The table lists the band gaps of 10 crystals that contain sulfur, calculated with r2SCAN in VASP 6.6.1. All calculations use structures relaxed beforehand with PBEsol. The mean atomic mass column derives from the formula of each crystal, not from the calculations.

```
crystal           mean atomic mass (u)  band gap (eV)
Pb3SeS2 (P2/m)                     127           0.45
Ba2Hf7S16 (R-3)                     81           1.83
HfS2 (fluorite)                     81           0.00
BaHg2Si2S7 (Pc)                     68           2.30
AlIn3S4 (Pm)                        62           1.69
K2ZrWS6 (P4/mmm)                    55           0.00
MgCdS2 (P4/mmm)                     50           0.70
CrS2 (Pa-3)                         39           0.00
Mg5SeS4 (R3m)                       33           3.46
MgS3 (Pmm2)                         30           0.00
```

Across these crystals, knowing the band gap tells little about the mean atomic mass.